Density of states near the Fermi level, density and mean nearest-neighbour distance across crystals that contain nickel

Here are 12 crystals that contain nickel with their density of states near the Fermi level, density and mean nearest-neighbour distance. The values come from r2SCAN calculations run in VASP 6.6.1. The mean atomic mass is simply taken from each formula and isn't part of the calculated results.

| crystal | structure | DOS within 0.2 eV of the Fermi level (states/eV per atom) | density (g/cm³) | mean atomic mass (u) | mean nearest-neighbour distance (Å) |
|---|---|---|---|---|---|
| NiCuPdSb | Pmmm | 0.66 | 10.081 | 87.60 | 2.6698 |
| NiMo2 | I4/mmm | 1.38 | 9.783 | 83.53 | 2.6437 |
| Ni2HgGe | Heusler | 0.55 | 11.561 | 97.65 | 2.6314 |
| TiInNi2 | Heusler | 0.83 | 8.310 | 70.02 | 2.6292 |
| Fe9Ni | P-6m2 | 1.06 | 7.845 | 56.13 | 2.5172 |
| TaNi6W | P-6m2 | 0.58 | 12.592 | 89.62 | 2.5052 |
| NiSb | P6_3/mmc | 0.68 | 7.213 | 90.23 | 2.4968 |
| MnFeCo3Ni3 | P-4m2 | 0.61 | 8.581 | 57.96 | 2.4794 |
| Al2Ni | I4_1/amd | 0.38 | 4.488 | 37.55 | 2.4774 |
| NiPd3Pt2Ge3 | Pm | 0.23 | 12.384 | 109.56 | 2.4527 |
| NiPdSi | half-Heusler | 0.56 | 7.503 | 64.40 | 2.4036 |
| NiSe | R3m | 0.51 | 7.247 | 68.83 | 2.3717 |

The density of states near the Fermi level runs from 0.23 states/eV per atom for NiPd3Pt2Ge3 up to 1.38 states/eV per atom for NiMo2. Crystals with a larger mean nearest-neighbour distance mostly have a higher density of states near the Fermi level as well, though not in every case. Compare Ni2HgGe and NiSb: Ni2HgGe has a mean nearest-neighbour distance of 2.6314 Å and NiSb one of 2.4968 Å, so Ni2HgGe has the larger mean nearest-neighbour distance. Its density of states near the Fermi level is lower, though: 0.55 states/eV per atom for Ni2HgGe, 0.68 states/eV per atom for NiSb.